This table gathers calculated ionisation energy, minimum direct gap and electron affinity for 11 films with (11-20) faces that contain germanium. The calculations were done in VASP with r2SCAN.

\begin{tabular}{lrrrrr}
\hline
crystal & crystal structure & film & ionisation energy (eV) & minimum direct gap (eV) & electron affinity (eV) \\
\hline
CdGeO3(11-20) & R-3c & 5.3 Å & 6.41 & 1.725 & 4.69 \\
CsGeCl3(11-20) & R3m & 7.7 Å & 6.06 & 3.601 & 2.46 \\
ZnGeN2(11-20) & R3m & 6.4 Å & 5.72 & 0.964 & 4.77 \\
SiGe(11-20) & wurtzite & 3.9 Å, H-capped & 5.69 & 3.590 & 2.36 \\
Ge(11-20) & P6\_3/mmc & 4.0 Å, H-capped & 5.55 & 3.400 & 2.49 \\
Ge2TeSe(11-20) & R3m & 6.1 Å & 5.20 & 1.020 & 4.30 \\
SiGe3(11-20) & R3m & 4.0 Å, H-capped & 5.08 & 2.382 & 2.71 \\
GeSn5C4(11-20) & R3m & 7.5 Å & 4.70 & 0.613 & 4.16 \\
Si3Ge(11-20) & R3m & 15.5 Å, H-capped & 4.66 & 1.049 & 3.61 \\
Si2GeSn(11-20) & R3m & 10.3 Å, H-capped & 4.63 & 1.281 & 3.37 \\
SiGe2C(11-20) & P3m1 & 3.5 Å & 4.58 & 0.176 & 4.40 \\
\hline
\end{tabular}

Crystals with a larger electron affinity mostly have a smaller minimum direct gap. The tendency does not hold everywhere. Compare CdGeO3(11-20) and GeSn5C4(11-20): the electron affinity is 4.69 eV for CdGeO3(11-20) and 4.16 eV for GeSn5C4(11-20), while the minimum direct gap is 1.725 eV for CdGeO3(11-20) and 0.613 eV for GeSn5C4(11-20), so the minimum direct gap of CdGeO3(11-20) is larger. Likewise, ZnGeN2(11-20) has a larger electron affinity than SiGe2C(11-20) (4.77 eV and 4.40 eV, respectively), while its minimum direct gap is larger (0.964 eV against 0.176 eV).